The table below lists the band gaps of 9 crystals of space group P6_3/mmc that contain oxygen, calculated with LDA in FLEUR MaX-R8.1. The crystal structures were relaxed with PBE before these calculations. The column for the mean atomic mass is taken from the formula rather than from the calculations.

| crystal | band gap (eV) | mean atomic mass (u) |
|---|---|---|
| YScO3 | 3.1 | 36 |
| MgO | 3.2 | 20 |
| ScInO3 | 1.8 | 42 |
| GaAgO2 | 0.5 | 52 |
| Zn2In2O5 | 0.6 | 49 |
| Mg2In2O5 | 1.3 | 40 |
| GaInO2 | 0.0 | 54 |
| LiGaO2 | 2.5 | 27 |
| GaCuO2 | 0.8 | 41 |

A higher mean atomic mass tends to come with a smaller band gap in this table. YScO3 and LiGaO2 go against this: YScO3 has a mean atomic mass of 36 u and LiGaO2 one of 27 u, but the band gap is 3.1 eV for YScO3 and 2.5 eV for LiGaO2, so that of YScO3 is larger. The 4 crystals that contain indium have a mean band gap of 0.9 eV, the others one of 2.0 eV. The band gap ranges from 0.0 eV for GaInO2 up to 3.2 eV for MgO.